Values of change in volume per atom and distance to the site's neighbours for 18 point defects in crystals that contain niobium are given below. They were calculated with the unnamed code at the PBE+D3(BJ) level.

```
crystal    crystal structure                                                              defect  change in volume (%)  mean distance to neighbours (Å)
NbSnTe4                 P2/m                                          In-doped, cell of 24 atoms                  -0.3                             2.99
NbWTe2Se2              P-6m2                                                            12.5% Sb                  -0.6                             2.91
NbWSe4                 P-6m2                                          Sb-doped, cell of 24 atoms                   4.2                             2.71
HfNbSnS6                P3m1                                          Cl-doped, cell of 36 atoms                   1.7                             2.71
NbWTeSe3                P3m1                                          Ta-doped, cell of 24 atoms                   0.1                             2.66
TaNbTe2S2              P-6m2                                                              25% Br                  -1.0                             2.64
NbMo3Se8               P-6m2                                          Sc-doped, cell of 48 atoms                   0.9                             2.62
NbMoSe4                 Pmma                                          As-doped, cell of 24 atoms                  -0.6                             2.59
LuNbSe4                P-6m2  Mo-doped, −1% biaxial strain in the (0001) plane, cell of 24 atoms                  -0.5                             2.57
NbW2MoS8                Pmm2                                          As-doped, cell of 48 atoms                   0.0                             2.55
Nb2SeS3                 P3m1                                                            8.33% Ta                  -0.1                             2.52
NbWS4                  P-6m2                                          Cl-doped, cell of 24 atoms                  -1.3                             2.48
NbVW2S8                 Pmm2                                          Cl-doped, cell of 24 atoms                  -1.5                             2.47
NbMoS4                 P-6m2  Ta-doped, +3% biaxial strain in the (0001) plane, cell of 24 atoms                   0.2                             2.47
NbSbS4                 P-6m2                                                             8.33% W                  -0.1                             2.44
TaNbW2S8                  Cm                                          Mo-doped, cell of 24 atoms                  -0.1                             2.42
NbWO4                  P-6m2                                          Ta-doped, cell of 24 atoms                   0.2                             2.04
NbI2O                     C2                                                            12.5% Ta                  -0.1                             1.94
```

The distance to the site's neighbours does not follow the change in volume per atom in any clear way in these data. The largest change in volume per atom is found for Sb-doped NbWSe4, with 4.2 %. The smallest is found for Cl-doped NbVW2S8, with -1.5 %.